Here we collect 8 films that contain tellurium. For each one the table gives the work function, surface energy, mean nearest-neighbour distance and density of states near the Fermi level, calculated with LDA using CP2K 2026.2.

| crystal | crystal structure | film | work function (eV) | surface energy (J/m²) | mean nearest-neighbour distance (Å) | DOS within 0.2 eV of the Fermi level (states/eV per atom) |
|---|---|---|---|---|---|---|
| NiTe(11-20) | NiAs type | 7.9 Å | 4.719 | 0.7 | 2.50 | 0.67 |
| GeSb2Te4(10-11) | R-3m | 7.6 Å | 4.817 | 0.4 | 2.81 | 0.54 |
| NiTeSe(11-20) | P3m1 | 7.4 Å | 4.947 | 0.9 | 2.35 | 0.65 |
| CdSnTe2(11-20) | R-3m | 6.5 Å | 4.791 | 0.5 | 2.89 | 0.35 |
| ZnNiAs2Te2(100) | Pmn2_1 | 8.7 Å | 4.601 | 0.2 | 2.42 | 0.27 |
| GeSb2Te2Se2(10-11) | R-3m | 7.1 Å | 4.816 | 0.4 | 2.65 | 0.36 |
| NiTe2(10-10) | CdI2 type | 10.0 Å | 4.893 | 0.7 | 2.50 | 0.56 |
| ZrTe(010) | Pnma | 5.6 Å | 4.089 | 1.2 | 2.79 | 0.98 |

The highest density of states near the Fermi level in the table belongs to ZrTe(010) (0.98 states/eV per atom). The lowest density of states near the Fermi level belongs to ZnNiAs2Te2(100) (0.27 states/eV per atom). Crystals with a higher surface energy tend to have a higher density of states near the Fermi level as well, though not in every case. An example that breaks the pattern: CdSnTe2(11-20) (surface energy 0.5 J/m², density of states near the Fermi level 0.35 states/eV per atom) and GeSb2Te4(10-11) (surface energy 0.4 J/m², density of states near the Fermi level 0.54 states/eV per atom). Although the surface energy of CdSnTe2(11-20) is higher, its density of states near the Fermi level is lower.